**Calculated maximum shift of a host atom, gap between filled and empty levels and outward shift of the neighbours for point defects in crystals that contain germanium**

Below you'll find maximum shift of a host atom, gap between filled and empty levels and outward shift of the neighbours for 10 point defects in crystals that contain germanium. These are calculated values (PBE, run in the unnamed plane-wave code).

| crystal | crystal structure | defect | max. shift of a host atom (Å) | gap between filled and empty levels (eV) | mean outward shift of neighbours (Å) |
|---|---|---|---|---|---|
| Si3Ge3N8 | Cc | Si-on-Ge antisite (site 1 of 3), cell of 28 atoms | 0.10 | 3.185 | -0.085 |
| SiGe4SnN8 | R3m | Si-on-Ge antisite (6-fold site), cell of 28 atoms | 0.07 | 1.349 | -0.067 |
| SiGeSn2O8 | Cmm2 | Si-on-Sn antisite (site 2 of 2), cell of 24 atoms | 0.22 | 1.033 | -0.175 |
| Si5GeC4 | I-4 | Ge-on-Si antisite (4-fold site), cell of 40 atoms | 0.08 | 0.916 | 0.083 |
| Ge3N4 | P6_3/m | Ge vacancy, cell of 41 atoms | 0.32 | 0.128 | 0.014 |
| SiGe6Sn5 | P31m | Ge vacancy (site 3 of 3), cell of 35 atoms | 0.56 | 0.043 | -0.190 |
| Si2GeSn | P-4m2 | Ge-on-Si antisite, cell of 32 atoms | 0.04 | 0.033 | 0.043 |
| SiGe11 | Cm | Ge vacancy (site 5 of 11), cell of 23 atoms | 0.43 | 0.000 | -0.115 |
| Si10GeC | Cm | Si vacancy (site 8 of 10), cell of 47 atoms | 1.50 | 0.000 | -0.518 |
| SiGe3 | Cm | Ge vacancy (site 3 of 9), cell of 35 atoms | 0.37 | 0.000 | -0.210 |

Going up in outward shift of the neighbours, the maximum shift of a host atom mostly goes down: a larger outward shift of the neighbours tends to come with a smaller maximum shift of a host atom. The Ge vacancy in Ge3N4 and the Si-on-Ge antisite in Si3Ge3N8 go against it. The outward shift of the neighbours of the Ge vacancy in Ge3N4 is larger than that of the Si-on-Ge antisite in Si3Ge3N8 (0.014 Å and -0.085 Å), but the maximum shift of a host atom of the Ge vacancy in Ge3N4 is larger: 0.32 Å compared with 0.10 Å. The Si vacancy in Si10GeC has the largest maximum shift of a host atom in the table (1.50 Å), and the Ge-on-Si antisite in Si2GeSn has the smallest maximum shift of a host atom (0.04 Å).